Using UPET, the volume per atom, Young's modulus and bulk modulus of the 11 crystals that contain germanium collected in this table were computed with PET-MAD-S 1.6.

| crystal | structure | volume per atom (Å³) | Young's modulus (GPa) | bulk modulus (GPa) |
|---|---|---|---|---|
| Ru2SiGe | Heusler | 12.99 | 305.10 | 216.6 |
| Si4GePb2C5 | Pm | 14.38 | 207.17 | 134.8 |
| VMoGe4 | Cmmm | 14.66 | 311.01 | 150.0 |
| NbWSi2Ge2 | C2/m | 14.76 | 334.75 | 163.2 |
| Hf3Rh3SiGe2 | P-6 | 16.06 | 211.26 | 159.8 |
| Ge3Sn3P2N6 | P-6 | 17.34 | 106.30 | 88.7 |
| YPd3Ge | P4mm | 18.47 | 102.16 | 115.9 |
| Ge4TeS3 | Pm-3m | 21.88 | 84.63 | 59.8 |
| BaScGeH | P-6m2 | 22.93 | 77.38 | 48.5 |
| GePb2C | Pmn2_1 | 24.76 | 71.37 | 56.3 |
| Si6Ge3Sn7 | Pm | 26.90 | 75.49 | 56.2 |

The smallest volume per atom is found for Ru2SiGe (12.99 Å³), the largest volume per atom for Si6Ge3Sn7 (26.90 Å³). Crystals with a higher bulk modulus tend to have a smaller volume per atom. One deviation concerns NbWSi2Ge2 and Si4GePb2C5, where the bulk modulus is higher for NbWSi2Ge2 (163.2 GPa, compared with 134.8 GPa for Si4GePb2C5) but the volume per atom of NbWSi2Ge2 (14.76 Å³) is larger than that of Si4GePb2C5 (14.38 Å³).